## Crystals that contain oxygen compared by band gaps

The rows hold 9 crystals that contain oxygen. Their band gaps are calculated values, obtained with PBE+SOC in Elk 10.4.9. Before these calculations, each structure was relaxed with PBEsol. The mean atomic mass is not a calculated result. It follows from the formula.

\begin{tabular}{lrrr}
\hline
crystal & structure & mean atomic mass (u) & band gap (eV) \\
\hline
CeO & rock salt & 78 & 0.00 \\
WO3 & ReO3 type & 58 & 0.44 \\
AlBiO3 & P4mm & 57 & 1.87 \\
AlBiO3 & cubic perovskite & 57 & 1.45 \\
SrO & rock salt & 52 & 3.29 \\
BaTiO3 & cubic perovskite & 47 & 1.83 \\
SrTiO3 & cubic perovskite & 37 & 1.87 \\
CaTiO3 & cubic perovskite & 27 & 1.91 \\
MgO & rock salt & 20 & 4.74 \\
\hline
\end{tabular}

Mean atomic mass and band gap run in opposite directions, as a rule. A higher mean atomic mass mostly comes with a smaller band gap. Compare SrO with SrTiO3. The mean atomic mass is 52 u for SrO and 37 u for SrTiO3. The band gap is 3.29 eV and 1.87 eV. So SrO has the higher mean atomic mass and yet the larger band gap. The band gap of MgO is the largest here, at 4.74 eV. That of CeO is the smallest, at 0.00 eV. Down one group of the periodic table: CaTiO3 1.91 eV, SrTiO3 1.87 eV, BaTiO3 1.83 eV. The band gap falls at each step.